**Results for crystals that contain strontium: formation energy, net spin moment per atom and mean nearest-neighbour distance**

Below are 11 crystals that contain strontium with their formation energy, net spin moment per atom and mean nearest-neighbour distance. All values were calculated with PBEsol in VASP.

```
crystal      structure  formation energy (eV/atom)  net moment per atom (μB)  mean nearest-neighbour distance (Å)
Sr2MnAlO6       P4/mmm                       −2.58                      0.23                                 2.02
SrMn2O3           Cmmm                       −1.86                      1.13                                 2.03
SrCaRu2O6         Amm2                       −1.90                      0.01                                 2.07
SrCaFeBiO6       F-43m                       −1.87                      0.29                                 2.09
Sr2NiWO6         Fm-3m                       −2.40                      0.20                                 2.10
BaSrHfVO6        F-43m                       −3.15                      0.10                                 2.12
BaSrRu2O6       P4/mmm                       −1.87                      0.35                                 2.13
BaSrRhO4          I4mm                       −2.04                      0.06                                 2.16
Sr2CrAuO4       P4/mmm                       −1.81                      0.49                                 2.20
Ba2SrRuS6          R-3                       −1.15                      0.27                                 2.55
SrEuAgAuAs2       P3m1                       −0.88                      1.16                                 2.80
```

SrEuAgAuAs2 has the largest net spin moment per atom in the table, at 1.16 μB, and SrCaRu2O6 the smallest, at 0.01 μB. If you compare two crystals, the one with the larger net spin moment per atom usually has the higher formation energy as well. Take Sr2MnAlO6 and SrCaRu2O6, which do not fit: the net spin moment per atom of Sr2MnAlO6 is larger (0.23 μB, against 0.01 μB for SrCaRu2O6), whilst its formation energy is lower (−2.58 eV/atom, against −1.90 eV/atom).